Crystals that contain tungsten: density and mean nearest-neighbour distance

This section reports the density and mean nearest-neighbour distance of 16 crystals that contain tungsten. The values were computed at the AM05 level using SIESTA. Mean atomic masses are taken from the formula of each crystal.

| crystal | mean atomic mass (u) | density (g/cm³) | mean nearest-neighbour distance (Å) |
|---|---|---|---|
| TaW (P4/mmm) | 182 | 17.9 | 2.693 |
| WN (WC type) | 99 | 16.3 | 2.185 |
| NiRuWMo (Pmm2) | 110 | 13.3 | 2.635 |
| WMoN2 (Pmm2) | 77 | 12.8 | 2.161 |
| Hf3VWC5 (R3m) | 83 | 12.4 | 2.204 |
| HfWO4 (P4/mmm) | 71 | 11.5 | 2.135 |
| WSi2 (Fddd) | 80 | 10.0 | 2.580 |
| BaWO3 (cubic perovskite) | 74 | 9.3 | 2.183 |
| TaPt2WTe8 (P2/m) | 148 | 9.3 | 2.720 |
| ZrVW2Si4 (Pm) | 78 | 8.9 | 2.504 |
| WSi2 (fluorite) | 80 | 8.1 | 2.524 |
| AlWO4 (Cmmm) | 46 | 7.6 | 1.902 |
| TiNbWMoO8 (Pm) | 46 | 6.9 | 1.958 |
| WO3 (P6/mmm) | 58 | 6.4 | 1.906 |
| W2MoS9 (P-3m1) | 63 | 4.2 | 2.316 |
| WSiGe2O8 (P3m1) | 40 | 3.0 | 1.712 |

The mean nearest-neighbour distance ranges from 1.712 Å for WSiGe2O8 to 2.720 Å for TaPt2WTe8. The mean atomic mass and the mean nearest-neighbour distance tend to increase together. The tendency does not hold for WN and ZrVW2Si4. Of the two, WN has the higher mean atomic mass, at 99 u compared with 78 u. Its mean nearest-neighbour distance, however, is smaller: 2.185 Å compared with 2.504 Å.